**Lattice parameters a of crystals of space group P2_13 that contain palladium, calculated values**

The following table gives lattice parameters a for 6 crystals of space group P2_13 that contain palladium. The values were obtained from LDA calculations performed with GPAW 26.7.0. The mean atomic mass is not a calculated result but follows directly from the chemical formula.

```
crystal	mean atomic mass (u)	a (Å)
PdBiSe	131.46	6.3687
GaPd	88.07	4.8349
PdSbS	86.75	6.1121
PdAsS	71.13	5.8823
PdSi	67.25	4.7948
AlPd	66.70	4.8137
```

The table shows a tendency for mean atomic mass and lattice parameter a to increase together: where the mean atomic mass is higher, the lattice parameter a is mostly larger. The tendency does not hold for GaPd compared with PdSbS. Although the mean atomic mass of GaPd is higher, 88.07 u as opposed to 86.75 u, its lattice parameter a of 4.8349 Å is smaller than the 6.1121 Å of PdSbS. GaPd (mean atomic mass 88.07 u, lattice parameter a 4.8349 Å) and PdSbS (mean atomic mass 86.75 u, lattice parameter a 6.1121 Å) are nearly matched in the first property and distinct in the second. The lattice parameter a ranges from 4.7948 Å for PdSi to 6.3687 Å for PdBiSe.